## Table of work function and density of states near the Fermi level for films with (11-20) faces

The following table holds the work function and density of states near the Fermi level of 14 films with (11-20) faces. Each value was obtained from a PBEsol calculation in SIESTA. The crystal structures had been relaxed beforehand with a different method, r2SCAN.

```json
[
  {"crystal": "Ba2N(11-20)", "crystal structure": "R-3m", "film": "7.8 Å", "work function (eV)": 0.4, "DOS within 0.2 eV of the Fermi level (states/eV per atom)": 0.298},
  {"crystal": "NbVC(11-20)", "crystal structure": "P3m1", "film": "6.0 Å", "work function (eV)": 3.0, "DOS within 0.2 eV of the Fermi level (states/eV per atom)": 0.956},
  {"crystal": "BaHfAs2(11-20)", "crystal structure": "R-3m", "film": "6.0 Å", "work function (eV)": 3.0, "DOS within 0.2 eV of the Fermi level (states/eV per atom)": 0.600},
  {"crystal": "Zr2TaSiC4(11-20)", "crystal structure": "P3m1", "film": "5.1 Å", "work function (eV)": 3.3, "DOS within 0.2 eV of the Fermi level (states/eV per atom)": 0.382},
  {"crystal": "ScIn3C3(11-20)", "crystal structure": "P-6m2", "film": "9.5 Å", "work function (eV)": 3.4, "DOS within 0.2 eV of the Fermi level (states/eV per atom)": 0.370},
  {"crystal": "TiV2C2(11-20)", "crystal structure": "R-3m", "film": "5.9 Å", "work function (eV)": 3.4, "DOS within 0.2 eV of the Fermi level (states/eV per atom)": 0.610},
  {"crystal": "TiNbC2(11-20)", "crystal structure": "R-3m", "film": "9.3 Å", "work function (eV)": 3.6, "DOS within 0.2 eV of the Fermi level (states/eV per atom)": 0.372},
  {"crystal": "Al3Ni2(11-20)", "crystal structure": "P-3m1", "film": "4.0 Å", "work function (eV)": 4.4, "DOS within 0.2 eV of the Fermi level (states/eV per atom)": 0.698},
  {"crystal": "Ni2MoSi3(11-20)", "crystal structure": "R3m", "film": "7.5 Å", "work function (eV)": 4.6, "DOS within 0.2 eV of the Fermi level (states/eV per atom)": 0.693},
  {"crystal": "Ni4PdPt2(11-20)", "crystal structure": "R3m", "film": "4.0 Å", "work function (eV)": 4.7, "DOS within 0.2 eV of the Fermi level (states/eV per atom)": 1.865},
  {"crystal": "Si5C3(11-20)", "crystal structure": "P3m1", "film": "7.9 Å", "work function (eV)": 4.7, "DOS within 0.2 eV of the Fermi level (states/eV per atom)": 0.213},
  {"crystal": "NaCu4S4(11-20)", "crystal structure": "P-3m1", "film": "7.5 Å", "work function (eV)": 4.9, "DOS within 0.2 eV of the Fermi level (states/eV per atom)": 0.353},
  {"crystal": "NiS(11-20)", "crystal structure": "R3m", "film": "4.7 Å", "work function (eV)": 5.1, "DOS within 0.2 eV of the Fermi level (states/eV per atom)": 0.835},
  {"crystal": "RuO3(11-20)", "crystal structure": "P6_322", "film": "11.8 Å", "work function (eV)": 6.4, "DOS within 0.2 eV of the Fermi level (states/eV per atom)": 0.474}
]
```

Among these crystals, RuO3(11-20) reaches the largest work function. The crystal with the smallest work function is Ba2N(11-20). The density of states near the Fermi level does not follow the work function in any evident way.